For 6 crystals of space group Pbam, we calculated the mean nearest-neighbour distance and lattice parameter c with PET-MAD-S 1.6+D3(BJ) in UPET 0.3.1, and the results are collected below.

```
crystal	mean nearest-neighbour distance (Å)	c (Å)
Ca2SnO4	2.149	3.260
SiP2	2.247	3.442
Cs2HgS2	2.811	4.507
Cs2HgSe2	2.925	4.711
Nb4SiTe4	2.685	4.824
Cs2HgTe2	3.109	5.011
```

There is a general tendency here: where the mean nearest-neighbour distance is larger, the lattice parameter c is usually larger as well. This does not hold for Cs2HgS2 and Nb4SiTe4. The mean nearest-neighbour distance of Cs2HgS2 is larger (2.811 Å against 2.685 Å), but its lattice parameter c of 4.507 Å is smaller than the 4.824 Å of Nb4SiTe4.